**Densities of selected crystals that contain tellurium**

The table below lists densities for 11 crystals that contain tellurium, calculated with PBE in GPAW. Note on the mass column: it is determined by the formula and involves no calculation.

| crystal | structure | mean atomic mass (u) | density (g/cm³) |
|---|---|---|---|
| PtTe | NiAs type | 161.3 | 12.06 |
| ZrTe | NiAs type | 109.4 | 7.59 |
| ZnHg2Te3 | I-4m2 | 141.6 | 6.90 |
| CdHgTeSe | Pmm2 | 129.9 | 6.50 |
| Cd4TeSe2S | P2/m | 95.9 | 6.33 |
| SbTe4 | P4/mcc | 126.4 | 6.25 |
| SrTiTe3 | P6_3/mmc | 103.7 | 5.55 |
| AlGaTe3 | C2/m | 95.9 | 5.38 |
| GeSb2Te2S2 | Imm2 | 90.8 | 5.21 |
| Ba2CuTe3 | P-6 | 120.2 | 4.05 |
| Mg2TeS | P4/mmm | 52.1 | 3.84 |

The highest density in the table belongs to PtTe (12.06 g/cm³), the lowest to Mg2TeS (3.84 g/cm³). Sorting by mean atomic mass roughly sorts by density as well, with a higher mean atomic mass usually meaning a higher density. Ba2CuTe3 and Cd4TeSe2S do not fit the tendency. The mean atomic mass of Ba2CuTe3 is higher (120.2 u against 95.9 u), while its density is lower (4.05 g/cm³ against 6.33 g/cm³). Although the atoms of Ba2CuTe3 are heavier than those of Cd4TeSe2S, they occupy more space (49.33 Å³ per atom against 25.16 Å³). Since density is mean atomic mass divided by volume per atom, the larger volume gives Ba2CuTe3 the lower density. Another case of this kind concerns CdHgTeSe and ZrTe. Of the two, CdHgTeSe has the higher mean atomic mass, 129.9 u as opposed to 109.4 u, whereas its density is lower: 6.50 g/cm³ against 7.59 g/cm³ for ZrTe. Volume per atom: 33.18 Å³ for CdHgTeSe, 23.93 Å³ for ZrTe. With density equal to mean atomic mass over volume per atom, this difference is what makes CdHgTeSe less dense, even though its atoms are heavier.